### Change in volume per atom, maximum gap near the Fermi level and distance to the site's neighbours of point defects in crystals that contain zinc

Using VASP at the PBE level, we calculated the change in volume per atom, maximum gap near the Fermi level and distance to the site's neighbours of 18 point defects in crystals that contain zinc. The values are listed below.

```
crystal	crystal structure	defect	change in volume (%)	max. gap near the Fermi level (eV)	mean distance to neighbours (Å)
Ba4MgZnAs4	I222	12.5% Cs	1.62	0.867	3.602
Zn6Te5S	Cm	Cd-doped, cell of 36 atoms	1.19	0.749	2.825
MgZn3Te4	P-43m	8.33% Ga	1.40	0.875	2.812
CsLaZnTe3	Cmcm	16.7% Al	0.95	1.497	2.706
ZnS	wurtzite	5.56% Br, −0.5% biaxial strain in the (0001) plane	1.37	1.974	2.659
ZnTe	zinc blende	25% As	-6.28	1.091	2.452
Zn3CdSe4	P-43m	Cu-doped, cell of 32 atoms	-2.27	0.812	2.432
MgZn3O4	P3m1	Cl-doped, cell of 32 atoms	4.35	1.072	2.431
Mg5ZnO6	C2/m	Cl-doped, cell of 24 atoms	9.41	2.755	2.406
Mg2ZnO3	P-3m1	Bi-doped, cell of 24 atoms	8.79	2.076	2.367
Mg3ZnO4	P2_1/m	P-doped, cell of 32 atoms	6.05	1.347	2.359
MgZnO2	P-4m2	12.5% In, +2% biaxial strain in the (001) plane	2.49	1.469	2.132
ZnSnO3	C2/m	Ta-doped, cell of 30 atoms	1.05	0.841	2.056
MgZnGe2O6	R3	25% Ga	0.75	2.605	2.002
ZnO	wurtzite	25% Mg	-0.50	1.139	1.989
MgZn4O5	R3m	25% Al	2.97	0.319	1.868
ZnIn2GeO6	R-3	Si-doped, cell of 40 atoms	-1.72	1.212	1.835
ZnSiN2	R3m	14.3% B	-3.09	1.042	1.423
```

The largest change in volume per atom here is that of Cl-doped Mg5ZnO6, 9.41 %, and the smallest is found for ZnTe with 25% As, −6.28 %. In this table there is no clear relation between the maximum gap near the Fermi level and the change in volume per atom. The mean change in volume per atom is 4.20 % among the 9 crystals that contain magnesium and −1.03 % among the remainder.